The table below lists volume per atom and density for 9 crystals of space group P4/mmm. These are calculated values, obtained with PET-OMAD-S using UPET.

| crystal | volume per atom (Å³) | density (g/cm³) |
|---|---|---|
| Na2BrF | 20.7 | 2.90 |
| Sr2SO | 22.3 | 4.16 |
| YScGa2N4 | 11.4 | 5.98 |
| OsTcO6 | 13.0 | 6.15 |
| SrHfAl2O6 | 9.9 | 6.96 |
| SnPb3S4 | 25.2 | 7.15 |
| In2AsN | 18.0 | 7.33 |
| CdPbH4 | 12.1 | 7.40 |
| TiAlRu2 | 13.6 | 8.45 |

Comparing the density with the volume per atom across the table, no obvious trend shows up. Density is the mean atomic mass divided by the volume per atom. With the mass in u and the volume in Å³, multiply by 1.6605 to get g/cm³.